The values of Young's modulus, transverse speed of sound and formation energy shown here for 19 crystals of three elements were obtained from calculations with PET-MAD-S 1.6+D3(BJ), run in UPET 0.3.1.

```json
[
  {"crystal": "NaLi2F3 (Immm)", "Young's modulus (GPa)": 103, "transverse speed of sound (km/s)": 3.9, "formation energy (eV/atom)": -3.117},
  {"crystal": "NaAgCl2 (P4/mmm)", "Young's modulus (GPa)": 37, "transverse speed of sound (km/s)": 1.9, "formation energy (eV/atom)": -1.422},
  {"crystal": "HfTiS4 (I-4)", "Young's modulus (GPa)": 21, "transverse speed of sound (km/s)": 1.5, "formation energy (eV/atom)": -1.390},
  {"crystal": "Mg3Te2S (I-4m2)", "Young's modulus (GPa)": 43, "transverse speed of sound (km/s)": 2.2, "formation energy (eV/atom)": -1.243},
  {"crystal": "MgSn2Br6 (P-31m)", "Young's modulus (GPa)": 32, "transverse speed of sound (km/s)": 1.7, "formation energy (eV/atom)": -1.236},
  {"crystal": "ZrPtGe (half-Heusler)", "Young's modulus (GPa)": 147, "transverse speed of sound (km/s)": 2.3, "formation energy (eV/atom)": -1.096},
  {"crystal": "ScInN2 (R3m)", "Young's modulus (GPa)": 129, "transverse speed of sound (km/s)": 3.0, "formation energy (eV/atom)": -1.032},
  {"crystal": "MgZnSe2 (P-6m2)", "Young's modulus (GPa)": 55, "transverse speed of sound (km/s)": 2.1, "formation energy (eV/atom)": -1.022},
  {"crystal": "NaBiS2 (Cmmm)", "Young's modulus (GPa)": 72, "transverse speed of sound (km/s)": 2.3, "formation energy (eV/atom)": -0.974},
  {"crystal": "Hf3Ge3N8 (C2)", "Young's modulus (GPa)": 110, "transverse speed of sound (km/s)": 2.2, "formation energy (eV/atom)": -0.957},
  {"crystal": "Y3In5N8 (Cmm2)", "Young's modulus (GPa)": 243, "transverse speed of sound (km/s)": 3.6, "formation energy (eV/atom)": -0.801},
  {"crystal": "In2SeS (Pmn2_1)", "Young's modulus (GPa)": 52, "transverse speed of sound (km/s)": 1.9, "formation energy (eV/atom)": -0.701},
  {"crystal": "NbAg3S4 (P-43m)", "Young's modulus (GPa)": 34, "transverse speed of sound (km/s)": 1.8, "formation energy (eV/atom)": -0.560},
  {"crystal": "Cd3Hg2Te5 (R3m)", "Young's modulus (GPa)": 28, "transverse speed of sound (km/s)": 1.2, "formation energy (eV/atom)": -0.403},
  {"crystal": "AgInTe2 (I-42d)", "Young's modulus (GPa)": 28, "transverse speed of sound (km/s)": 1.3, "formation energy (eV/atom)": -0.340},
  {"crystal": "Hg4Te3Se (P-43m)", "Young's modulus (GPa)": 30, "transverse speed of sound (km/s)": 1.2, "formation energy (eV/atom)": -0.198},
  {"crystal": "Sb2Te2Se (Cm)", "Young's modulus (GPa)": 44, "transverse speed of sound (km/s)": 1.7, "formation energy (eV/atom)": -0.192},
  {"crystal": "GeSnTe4 (I-4)", "Young's modulus (GPa)": 29, "transverse speed of sound (km/s)": 1.5, "formation energy (eV/atom)": -0.093},
  {"crystal": "GeSn2N4 (P2_1/m)", "Young's modulus (GPa)": 111, "transverse speed of sound (km/s)": 2.7, "formation energy (eV/atom)": 0.058}
]
```

In Young's modulus, the table spans from HfTiS4, at 21 GPa, up to Y3In5N8, at 243 GPa. On the whole, Young's modulus and transverse speed of sound rise together in this table: where the Young's modulus is higher, the transverse speed of sound is mostly higher too. A departure from this pattern is seen for ZrPtGe and NaLi2F3. Their Young's moduli are 147 GPa and 103 GPa, so ZrPtGe has the higher Young's modulus, but the transverse speeds of sound are 2.3 km/s and 3.9 km/s, so the transverse speed of sound of ZrPtGe is lower. Among the 4 crystals that contain nitrogen, the Young's modulus averages 148 GPa. For the remaining crystals, the average is 50 GPa.